This table holds calculated mean nearest-neighbour distance and density for 13 crystals that contain hydrogen. I ran the calculations in UPET at the PET-OMAD-S level. The mean atomic mass in the table is not a calculated result. It follows from the formula.

```
crystal         structure  mean nearest-neighbour distance (Å)  density (g/cm³)  mean atomic mass (u)
Li6H5F               C2/m                                1.982            1.149                  5.47
LiH2N                 I-4                                1.292            1.238                  5.74
KH              rock salt                                2.803            1.512                 20.05
KMgH3    cubic perovskite                                2.153            1.753                 13.29
Li2HI              P4/mmm                                2.640            2.939                 35.45
Cs3RbH4             Pm-3m                                3.088            3.442                 61.03
LaH2Cl             P6/mmm                                2.463            3.651                 44.09
MgNiH2             P4/mmm                                1.787            4.227                 21.25
GaBiH6              Fm-3m                                1.784            4.236                 35.59
InH2Cl             P6/mmm                                2.228            4.244                 38.07
PbHCl            P6_3/mmc                                2.541            7.098                 81.22
BaHfH6               C2/m                                2.051            7.140                 40.23
BaHfH6               R-3m                                1.982            7.590                 40.23
```

The density ranges from 1.149 g/cm³ for Li6H5F to 7.590 g/cm³ for BaHfH6 (R-3m). Crystals with a higher mean atomic mass mostly have a higher density as well. One deviation concerns Cs3RbH4 and InH2Cl: with 61.03 u against 38.07 u, Cs3RbH4 has the higher mean atomic mass, yet its density, 3.442 g/cm³, is lower than the 4.244 g/cm³ of InH2Cl. The lower density of Cs3RbH4 comes from the larger volume per atom: 29.44 Å³ for Cs3RbH4 against 14.90 Å³ for InH2Cl. This more than makes up for the heavier atoms of Cs3RbH4. I split the table into the 3 crystals that contain lithium and the others. The mean density is 1.775 g/cm³ for the first group and 4.489 g/cm³ for the second.